Calculations with MACE-MPA-0 in MACE provided the outward shift of the neighbours, defect formation energy and maximum shift of a host atom for the 15 point defects in crystals that contain tin in the following table.

```
crystal     crystal structure                                                       defect  mean outward shift of neighbours (Å)  defect formation energy (eV)  max. shift of a host atom (Å)
Si2GeSn                 P-4m2                          Ge-on-Sn antisite, cell of 32 atoms                                 −0.14                        −0.227                           0.14
GeSnSb4Te8                P-1            Sb-on-Te antisite (site 1 of 4), cell of 28 atoms                                 −0.07                        −0.085                           0.09
Si3GeSn2                 P3m1  Si-on-Sn antisite (next to 3 Ge and 1 Si), cell of 24 atoms                                 −0.18                        −0.031                           0.22
Si3Ge10Sn3               Imm2  Si-on-Sn antisite (next to 2 Ge and 2 Si), cell of 32 atoms                                 −0.15                        −0.008                           0.17
ZnSnN2                  P-6m2                          Zn-on-Sn antisite, cell of 32 atoms                                  0.04                         0.000                           0.13
CuAu5Sn6                P-3m1                   Sn vacancy (site 1 of 3), cell of 35 atoms                                 −0.01                         1.046                           0.08
SnTe                rock salt                                 Te vacancy, cell of 31 atoms                                 −0.25                         1.130                           0.65
Zn2HgSn3P6              P-4m2                           P-on-Zn antisite, cell of 24 atoms                                 −0.13                         1.800                           0.44
Si4SnC5                   R3m                    C vacancy (site 1 of 5), cell of 39 atoms                                 −0.05                         3.095                           0.14
Zr5CuSn3             P6_3/mcm                                 Sn vacancy, cell of 35 atoms                                 −0.04                         3.569                           0.21
MgZnSn2O6                  R3                    O vacancy (site 1 of 2), cell of 39 atoms                                  0.08                         4.302                           0.23
Si3Ge2SnN8                 Pm                    N vacancy (site 8 of 8), cell of 27 atoms                                  0.00                         4.440                           0.08
Ba2ZrSnO6               Fm-3m                                 Ba vacancy, cell of 39 atoms                                  0.11                         7.468                           0.11
SiSn3O8                   R-3                                 Sn vacancy, cell of 23 atoms                                  0.09                         9.539                           0.21
HfSnO4                P-42_1m                                 Sn vacancy, cell of 47 atoms                                  0.16                        10.424                           0.24
```

For outward shift of the neighbours, the extremes are the Sn vacancy in HfSnO4 with 0.16 Å and the Te vacancy in SnTe with −0.25 Å. In general, a larger outward shift of the neighbours goes with a higher defect formation energy in this table, though not in every case. Compared with the Te vacancy in SnTe, the Sb-on-Te antisite in GeSnSb4Te8 has the larger outward shift of the neighbours (−0.07 Å against −0.25 Å), but its defect formation energy, −0.085 eV, is lower than the 1.130 eV of the Te vacancy in SnTe. The Zn-on-Sn antisite in ZnSnN2 and the C vacancy in Si4SnC5 also depart from the tendency. The outward shift of the neighbours of the Zn-on-Sn antisite in ZnSnN2 is larger (0.04 Å versus −0.05 Å), but its defect formation energy of 0.000 eV is lower than the 3.095 eV of the C vacancy in Si4SnC5. Taking only the 4 crystals that contain oxygen, the mean outward shift of the neighbours comes to 0.11 Å. The remaining crystals give −0.09 Å.

Defect energies refer to neutral defects, with atoms exchanged with the pure elements.